The table lists density and lattice parameter a for 10 crystals of space group Fm-3m that contain copper, calculated with PBE in VASP 6.6.1.

```
crystal  density (g/cm³)  a (Å)
AlCu6                7.2   7.23
Sc3Cu                4.0   6.91
Ta3Cu               14.9   6.47
CuW3                16.7   6.26
CuMo3                9.7   6.22
Cu3Ru                9.5   5.88
Cu3O                 7.7   5.64
Mn3Cu                8.6   5.62
Cu                   7.3   5.57
Cu3C                 7.9   5.54
```

The largest lattice parameter a belongs to AlCu6 (7.23 Å), the smallest lattice parameter a to Cu3C (5.54 Å). Here lattice parameter a says little about density.